# Gap between filled and empty levels, maximum atomic spin moment and defect formation energy of aluminium vacancies

Each row of the table is one of 6 aluminium vacancies, and the columns give the gap between filled and empty levels, maximum atomic spin moment and defect formation energy. These values were obtained by calculation with PBEsol in VASP.

```
crystal    crystal structure                                      defect  gap between filled and empty levels (eV)  max. spin moment of an atom (μB)  defect formation energy (eV)
Al3Ga4As7                R3m  Al vacancy (site 1 of 3), cell of 41 atoms                                      0.00                               0.1                          3.79
ScAlGa2O6                 R3                Al vacancy, cell of 39 atoms                                      0.14                               0.4                         12.12
AlIn3O6                   R3                Al vacancy, cell of 39 atoms                                      0.00                               0.3                         12.71
Al2GaInN4                 Pm  Al vacancy (site 2 of 2), cell of 31 atoms                                      0.12                               0.4                          9.06
GaAlN2                Pmc2_1                Al vacancy, cell of 31 atoms                                      0.47                               0.4                          9.45
Y2ScAlO6                 R-3                Al vacancy, cell of 39 atoms                                      0.00                               0.2                         12.21
```

In this table, maximum atomic spin moment and gap between filled and empty levels tend to move in the same direction, with a larger maximum atomic spin moment in most cases pairing with a larger gap between filled and empty levels. Splitting the table helps here. Crystals that contain oxygen, 3 in all, average 0.05 eV in gap between filled and empty levels, and the rest average 0.20 eV.